Results for films with (110) faces: net spin moment per atom, mean nearest-neighbour distance and work function

The following table gives the net spin moment per atom, mean nearest-neighbour distance and work function for 12 films with (110) faces. The values are results of PBE calculations run in Quantum ESPRESSO 7.5.

```
crystal          crystal structure    film  net moment per atom (μB)  mean nearest-neighbour distance (Å)  work function (eV)
Mn2ZnAl(110)                P4/mmm   5.8 Å                     1.552                               2.6053               4.298
ZrTiCu2(110)                P4/mmm   8.9 Å                     0.071                               2.5786               3.806
ZrCrRu2(110)                P4/mmm   4.5 Å                     0.505                               2.5299               4.124
TiCo(110)                CsCl type  12.7 Å                     0.206                               2.5172               4.118
FeNi(110)                   P4/mmm   7.1 Å                     1.747                               2.4779               4.586
Cr3Se4(110)                   C2/m   7.0 Å                     1.429                               2.4619               4.840
MnNi2(110)                  I4/mmm   5.6 Å                     1.662                               2.4599               4.518
Fe(110)                        bcc   8.0 Å                     2.536                               2.4538               4.883
FeCo(110)                CsCl type   6.0 Å                     2.270                               2.4287               4.810
Fe2Co2NiPt(110)             P4/mmm   4.1 Å                     1.827                               2.3819               4.826
Fe3Co2Ni(110)               P4/mmm   4.1 Å                     2.144                               2.3727               4.746
CoMoSi(110)           half-Heusler   9.8 Å                     0.000                               2.3315               4.670
```

Among the entries, Fe(110) has the largest work function, at 4.883 eV, and ZrTiCu2(110) has the smallest work function, at 3.806 eV. The data suggest an inverse link between work function and mean nearest-neighbour distance, in the sense that a smaller mean nearest-neighbour distance is mostly found together with a larger work function. The trend does not hold for all pairs. The work function of Cr3Se4(110) is larger than that of CoMoSi(110) (4.840 eV against 4.670 eV), but its mean nearest-neighbour distance is larger (2.4619 Å against 2.3315 Å). Taken as a group, the 5 crystals that contain iron have a mean work function of 4.770 eV, against 4.339 eV for the rest of the table.